### Computed density of states near the Fermi level and work function for films that contain titanium

The table collects the calculated density of states near the Fermi level and work function of 11 films that contain titanium, obtained with WC as implemented in Quantum ESPRESSO 7.5. Prior to these calculations, the structures were relaxed with PBE.

\begin{tabular}{lrrrr}
\hline
crystal & crystal structure & film & DOS within 0.2 eV of the Fermi level (states/eV per atom) & work function (eV) \\
\hline
Zr2TiNbSi4(100) & – & 8 Å, Nb at the surface & 0.7 & 3.9 \\
TiNb(0001) & – & 9 Å, Nb at the surface & 1.9 & 4.9 \\
TiN(001) & rock salt & 19.1 Å & 0.4 & 3.0 \\
TiTa(0001) & – & 9 Å, Ta at the surface & 1.8 & 5.0 \\
TiSi(010) & Cmmm & 12.6 Å & 0.7 & 3.6 \\
Ti2N(001) & rutile & 9.1 Å & 0.9 & 3.2 \\
Zr2TiNiSi4(100) & – & 8 Å, Ni at the surface & 0.5 & 4.1 \\
TiGe2(001) & Fddd & 11.0 Å & 0.8 & 4.2 \\
TiCuSb(10-10) & P6\_3/mmc & 7.8 Å & 0.9 & 4.5 \\
HfTiCN(110) & P4/mmm & 6.7 Å & 0.3 & 3.2 \\
HfTiSi4(010) & Amm2 & 7.2 Å & 0.7 & 4.6 \\
\hline
\end{tabular}

A broad positive relation between work function and density of states near the Fermi level is seen: the crystals with a larger work function mostly show a higher density of states near the Fermi level. One deviation is seen for Zr2TiNiSi4(100) compared with Ti2N(001): the work function is larger for Zr2TiNiSi4(100) (4.1 eV) than for Ti2N(001) (3.2 eV), whereas the density of states near the Fermi level of Zr2TiNiSi4(100) (0.5 states/eV per atom) is lower than that of Ti2N(001) (0.9 states/eV per atom). A further exception is given by HfTiSi4(010) and TiGe2(001): HfTiSi4(010) has the larger work function (4.6 eV against 4.2 eV), yet its density of states near the Fermi level of 0.7 states/eV per atom is lower than that of TiGe2(001) (0.8 states/eV per atom). The work function is largest for TiTa(0001) (5.0 eV) and smallest for TiN(001) (3.0 eV).